### Density of states near the Fermi level and change in volume per atom of point defects in crystals that contain zinc

This table summarises the density of states near the Fermi level and change in volume per atom of 17 point defects in crystals that contain zinc. The values are not measured but were calculated with PBEsol in GPAW.

```
crystal     crystal structure                      defect  DOS within 0.4 eV of the Fermi level (states/eV per atom)  change in volume (%)
ZnCuO2                   P3m1                      25% Bi                                                      0.542                 6.940
Zn2Co3                   P3m1                    16.7% Al                                                      0.832                 4.058
ZnCuTeS                   R3m                    14.3% Sb                                                      0.385                 3.212
LiZn                    Fd-3m  Pb-doped, cell of 32 atoms                                                      0.302                 2.994
ZrZn4As2P2             P4/mmm                      25% Te                                                      0.198                 2.681
MgZn2                P6_3/mmc  Pb-doped, cell of 36 atoms                                                      0.273                 2.001
SrZn13                  Fm-3c  Au-doped, cell of 28 atoms                                                      0.158                 1.725
ZnBe4Cu                 F-43m                      25% Pt                                                      0.134                 1.421
ZnAl2Ga2Pt                R3m                    12.5% Cd                                                      0.320                 1.111
Zn5Ga                   P-6m2                       5% Al                                                      0.283                 0.980
TiZnCdPd                 Pmm2                      25% Al                                                      0.728                 0.781
Zr2ZnPt                  P4mm                      25% Al                                                      0.597                 0.734
HfZn2             cubic Laves  Zr-doped, cell of 24 atoms                                                      0.910                 0.195
Ti2Zn3Ge3                C2/m                    16.7% Ga                                                      0.372                 0.137
Y2ZnPt                 P4/mmm                      25% Ga                                                      0.593                -0.077
Li2ZnGe                 F-43m  Cu-doped, cell of 32 atoms                                                      0.073                -1.328
Li3Zn                   Fm-3m  As-doped, cell of 32 atoms                                                      0.384                -1.709
```

Of the crystals listed, Zr-doped HfZn2 has the highest density of states near the Fermi level, at 0.910 states/eV per atom, and Cu-doped Li2ZnGe the lowest density of states near the Fermi level, at 0.073 states/eV per atom. Within this set of crystals, the change in volume per atom does not appear to depend on the density of states near the Fermi level in any systematic way. ZnCuTeS with 14.3% Sb and As-doped Li3Zn have nearly the same density of states near the Fermi level, 0.385 states/eV per atom and 0.384 states/eV per atom, yet clearly different values of change in volume per atom, 3.212 % and -1.709 %.